### Band gaps of crystals of space group P-43m

We calculated band gaps for 7 crystals of space group P-43m with PBE+D3(BJ), using Quantum ESPRESSO 7.5. The table gives the results. All structures had been relaxed with PBEsol before these calculations. Unlike the other columns, the mean atomic mass comes from the formula alone.

```
crystal     mean atomic mass (u)  band gap (eV)
Al3GaSb4                    79.7           0.49
GaIn3P4                     67.3           0.84
RbK3Na4Te4                  67.1           2.08
Be4Te3Se                    62.2           1.89
Sn3C5                       52.0           0.00
Ge3C5                       34.7           1.18
Si3C5                       18.0           1.36
```

The largest band gap is found for RbK3Na4Te4 and the smallest band gap for Sn3C5, at 2.08 eV and 0.00 eV. Across these crystals, the band gap gives no clear indication of the mean atomic mass. Replacing one element by the next in its group lowers the band gap each time: Si3C5 1.36 eV, Ge3C5 1.18 eV, Sn3C5 0.00 eV. PBE+D3(BJ) usually gives band gaps smaller than those measured.